The following table holds results for 12 crystals of space group Imm2, namely their formation energy and mean nearest-neighbour distance. These were computed with SevenNet-l3i5 in SevenNet. The mean atomic mass is taken from the formula of each crystal and does not come from the calculations.

```
crystal	formation energy (eV/atom)	mean atomic mass (u)	mean nearest-neighbour distance (Å)
Na3PN2O6	-1.175	18.7	1.6211
NaTi2O4	-2.694	26.1	1.9638
Zn3Cd2O5	-1.245	50.1	2.0486
Hf2Pb4Sb2O13	-1.990	78.0	2.0951
Zr2Ti2VN5	-1.527	39.9	2.1505
SrCaSn2O6	-2.211	46.1	2.1517
Si2Sn	0.163	58.3	2.4690
Ge9Sn	0.009	77.2	2.5076
Sc2GeTe2Se2	-0.993	82.2	2.7352
Cd3Te2Se	-0.516	111.9	2.7593
CaAl2In2	-0.186	64.7	2.8421
EuAl2In2	-0.247	87.1	2.8548
```

Across most of the table, the crystals with a larger mean nearest-neighbour distance are also the ones with a higher mean atomic mass. This does not hold for Si2Sn and Hf2Pb4Sb2O13. Although Si2Sn has the larger mean nearest-neighbour distance of the two (2.4690 Å against 2.0951 Å), its mean atomic mass is lower, at 58.3 u against 78.0 u. Of the crystals in the table, EuAl2In2 has the largest mean nearest-neighbour distance, at 2.8548 Å, and Na3PN2O6 has the smallest, at 1.6211 Å.